Below are the electron affinity and surface energy of 6 films that contain lithium. All values come from r2SCAN+rVV10 calculations run in the unnamed plane-wave code.

```
crystal             crystal structure    film  electron affinity (eV)  surface energy (J/m²)
LiNbO3(11-20)                     R3c  10.3 Å                   3.686                    1.4
LiNiSO(11-20)                    P3m1   6.0 Å                   5.149                    0.6
Li3PS4(100)                     I-42m  11.1 Å                   3.352                    0.6
LiInSe2(010)                   Pna2_1  12.8 Å                   4.021                    0.5
LiTaO3(11-20)                     R3c  10.4 Å                   3.245                    1.6
Na3LiAgBr2Cl3(100)               Imm2   7.9 Å                   2.901                    0.4
```

For this set of crystals, knowing the electron affinity tells us little about the surface energy. For the surface energy, the range runs from 0.4 J/m² for Na3LiAgBr2Cl3(100) up to 1.6 J/m² for LiTaO3(11-20).